Calculated minimum optical phonon frequency, formation energy, density of states near the Fermi level and mean nearest-neighbour distance for crystals of two elements

6 crystals of two elements were calculated with WC in Quantum ESPRESSO. The table gives their minimum optical phonon frequency, formation energy, density of states near the Fermi level and mean nearest-neighbour distance.

```
crystal,structure,min. optical phonon at Γ (cm⁻¹),formation energy (eV/atom),DOS within 0.2 eV of the Fermi level (states/eV per atom),mean nearest-neighbour distance (Å)
NiSi2,fluorite,306.3,-0.417,0.3,2.3396
Al2Co,antifluorite,279.8,-0.280,0.6,2.4276
Al3Rh,Cu3Au type,136.6,-0.492,0.3,2.7194
TaPd3,Cu3Au type,110.2,-0.339,1.6,2.7778
TaPt3,Cu3Au type,102.6,-0.553,1.3,2.8002
ZnIn2,fluorite,102.8,0.037,0.4,2.8189
```

Where the mean nearest-neighbour distance is larger, the minimum optical phonon frequency is usually lower. ZnIn2 and TaPt3 go against this: ZnIn2 has the larger mean nearest-neighbour distance (2.8189 Å against 2.8002 Å), yet its minimum optical phonon frequency is higher, 102.8 cm⁻¹ against 102.6 cm⁻¹. NiSi2 has the highest minimum optical phonon frequency in the table, 306.3 cm⁻¹, and TaPt3 the lowest, 102.6 cm⁻¹. 3 entries belong to the Cu3Au type. Their minimum optical phonon frequency averages 116.5 cm⁻¹, compared with 229.6 cm⁻¹ for the others.